Calculated ionisation energy, mean nearest-neighbour distance and maximum atomic spin moment for films that contain oxygen

For 8 films that contain oxygen I calculated the ionisation energy, mean nearest-neighbour distance and maximum atomic spin moment with PBEsol in VASP 6.6.1. The results are in the table that follows.

```
crystal         crystal structure                    film  ionisation energy (eV)  mean nearest-neighbour distance (Å)  max. spin moment of an atom (μB)
NiWO4(001)                   P2/c                   7.4 Å                   6.320                                 1.85                              1.52
HfVO4(100)                   Cmmm                   6.5 Å                   6.094                                 1.87                              1.02
Gd2O3(0001)                     –  12 Å, O at the surface                   5.841                                 2.30                              6.78
MnWO4(001)                   P2/c                   5.0 Å                   5.810                                 1.82                              4.32
Gd2SeO2(101)               I4/mmm                   7.3 Å                   4.338                                 2.32                              6.78
La2FeS2O2(010)               C2/m                   3.9 Å                   3.100                                 2.12                              3.17
KGdO2(11-20)                 R-3m                   5.2 Å                   3.068                                 2.35                              6.76
Li2MnO2(0001)               P-3m1                   5.2 Å                   1.701                                 1.99                              4.39
```

In general, a larger maximum atomic spin moment goes with a larger mean nearest-neighbour distance in this set, with some exceptions. An example against the trend: MnWO4(001) has a larger maximum atomic spin moment than HfVO4(100), 4.32 μB compared with 1.02 μB, and still a smaller mean nearest-neighbour distance, 1.82 Å compared with 1.87 Å. I split the table into the 3 crystals that contain gadolinium and the remainder. The mean maximum atomic spin moment is 6.77 μB in the first group and 2.88 μB in the second.